For 6 films with (001) faces, we calculated the minimum direct gap, electron affinity and ionisation energy with PBE+rVV10L, using VASP. The results are collected in the table. The crystal structures were relaxed beforehand with PBEsol, a different method from the one used for these calculations.

| crystal | crystal structure | film | minimum direct gap (eV) | electron affinity (eV) | ionisation energy (eV) |
|---|---|---|---|---|---|
| MgZr2O5(001) | Cmcm | 15.6 Å | 3.8 | 1.650 | 5.37 |
| BaSe(001) | rock salt | 16.4 Å | 1.7 | 2.514 | 4.25 |
| ZrGeO4(001) | I4_1/a | 10.5 Å | 3.9 | 3.690 | 7.54 |
| Al2O3(001) | C2/m | 21.9 Å | 2.9 | 3.734 | 6.59 |
| CdS2(001) | Pa-3 | 9.4 Å | 1.5 | 3.883 | 4.97 |
| SiO2(001) | P4_32_12 | 7.0 Å | 3.5 | 4.613 | 8.08 |

The ionisation energy and the minimum direct gap tend to move together in this table, although not every pair of crystals follows the pattern. One exception is Al2O3(001), whose ionisation energy of 6.59 eV is higher than the 5.37 eV of MgZr2O5(001), whilst its minimum direct gap, 2.9 eV, is smaller than 3.8 eV. Of all crystals in the table, ZrGeO4(001) has the largest minimum direct gap (3.9 eV), and CdS2(001) has the smallest minimum direct gap (1.5 eV).